Using CP2K at the PBE level, we computed the densities of states near the Fermi level of 8 crystals of space group R-3m that contain carbon. The table collects these results. The mean atomic mass in the table is not a result of the calculations. It follows from the formula alone.

```json
[
  {"crystal": "Hf5CN4", "mean atomic mass (u)": 96.05, "DOS within 0.2 eV of the Fermi level (states/eV per atom)": 0.285},
  {"crystal": "ZrTa4C5", "mean atomic mass (u)": 87.51, "DOS within 0.2 eV of the Fermi level (states/eV per atom)": 0.279},
  {"crystal": "Nb2AlC", "mean atomic mass (u)": 56.20, "DOS within 0.2 eV of the Fermi level (states/eV per atom)": 0.547},
  {"crystal": "Zr2Nb2MoC5", "mean atomic mass (u)": 52.43, "DOS within 0.2 eV of the Fermi level (states/eV per atom)": 0.333},
  {"crystal": "TiMoC2", "mean atomic mass (u)": 41.96, "DOS within 0.2 eV of the Fermi level (states/eV per atom)": 0.337},
  {"crystal": "V2SiC", "mean atomic mass (u)": 35.49, "DOS within 0.2 eV of the Fermi level (states/eV per atom)": 1.017},
  {"crystal": "Ti4C3", "mean atomic mass (u)": 32.50, "DOS within 0.2 eV of the Fermi level (states/eV per atom)": 0.774},
  {"crystal": "TiVC2", "mean atomic mass (u)": 30.71, "DOS within 0.2 eV of the Fermi level (states/eV per atom)": 0.425}
]
```

No crystal in the table exceeds V2SiC in density of states near the Fermi level (1.017 states/eV per atom), and none falls below ZrTa4C5 (0.279 states/eV per atom). In most cases, the crystal with the higher mean atomic mass has the lower density of states near the Fermi level. Nb2AlC and TiMoC2 go against this. The mean atomic mass is higher for Nb2AlC (56.20 u) than for TiMoC2 (41.96 u), whereas the density of states near the Fermi level of Nb2AlC, 0.547 states/eV per atom, is higher than that of TiMoC2, 0.337 states/eV per atom.